### Comparing crystals that contain carbon by formation energy and density

This page gives calculated formation energy and density for 8 crystals that contain carbon. The calculations were done in GPAW at the PBEsol level.

```
crystal     structure  formation energy (eV/atom)  density (g/cm³)
ZrWC2            P3m1                     −0.0254            9.194
ZrSi2SnC2        P3m1                      0.2905            5.164
MgScGaC2        P-4m2                      0.5269            3.754
ZrTaC2         P4/nmm                     −0.8177           10.460
HfTa2C3          Cmcm                     −0.7927           14.050
PbC3O8           Immm                      0.3244            4.666
Ta5Ge3PbC3       P3m1                      0.2310           10.669
SiGeC            C2/m                      0.3659            4.361
```

In terms of formation energy, ZrTaC2 sits at the low end with −0.8177 eV/atom and MgScGaC2 at the high end with 0.5269 eV/atom. There is a rough trend that the formation energy is lower where the density is higher. HfTa2C3 and ZrTaC2 go the other way. Although the density of HfTa2C3 (14.050 g/cm³) is higher than that of ZrTaC2 (10.460 g/cm³), the formation energy of HfTa2C3 (−0.7927 eV/atom) is higher than that of ZrTaC2 (−0.8177 eV/atom).